**Formation energy and mean nearest-neighbour distance of crystals that contain molybdenum**

Table 1 lists the formation energy and mean nearest-neighbour distance of 9 crystals that contain molybdenum. I calculated all values with r2SCAN in the unnamed code.

| crystal | formation energy (eV/atom) | mean nearest-neighbour distance (Å) |
|---|---|---|
| TiMo2N (P4/nmm) | -0.868 | 2.20 |
| Zr3Ta2MoC6 (P3m1) | -0.790 | 2.26 |
| TiMoSi (Fmmm) | -0.576 | 2.54 |
| Zr3Mo3C2N4 (P-3m1) | -0.494 | 2.25 |
| Mo2AlN (P6_3/mmc) | -0.277 | 2.31 |
| ZrMoSi2Ge2 (Amm2) | -0.220 | 2.74 |
| NbMo5 (P4/mmm) | -0.061 | 2.74 |
| CuRh2Mo2 (I4mm) | -0.050 | 2.66 |
| CoMo (CsCl type) | 0.185 | 2.60 |

The mean nearest-neighbour distance and the formation energy broadly go together in this table. A larger mean nearest-neighbour distance usually comes with a higher formation energy. This does not hold for ZrMoSi2Ge2 and CoMo. Although ZrMoSi2Ge2 has the larger mean nearest-neighbour distance (2.74 Å against 2.60 Å), its formation energy (-0.220 eV/atom) is lower than that of CoMo (0.185 eV/atom).